Computed mean nearest-neighbour distance and surface energy of selected films that contain titanium

We calculated the mean nearest-neighbour distance and surface energy of 8 films that contain titanium with SevenNet-l3i5+D3(BJ), using SevenNet. The table shows the results.

| crystal | crystal structure | film | mean nearest-neighbour distance (Å) | surface energy (J/m²) |
|---|---|---|---|---|
| Ti2GeSnO8(001) | Immm | 9.8 Å | 1.900 | 0.9 |
| MgHfTiO5(001) | C2/m | 10.1 Å | 1.923 | 1.8 |
| TiO2(110) | Pbcn | 10.5 Å | 1.852 | 1.2 |
| HfTiO4(001) | P2_1 | 10.2 Å | 1.932 | 2.7 |
| ZrTiO4(100) | Pmma | 7.8 Å | 1.937 | 0.9 |
| Ca2Ti2MnO8(110) | C2/m | 5.2 Å | 1.916 | 1.1 |
| MgTi2O5(001) | Cmcm | 9.9 Å | 1.849 | 1.4 |
| MgTiO3(001) | C2/m | 12.7 Å | 1.907 | 1.0 |

In this table, the surface energy and the mean nearest-neighbour distance show no clear relation. ZrTiO4(100) has the largest mean nearest-neighbour distance in the table, 1.937 Å, and MgTi2O5(001) has the smallest, 1.849 Å.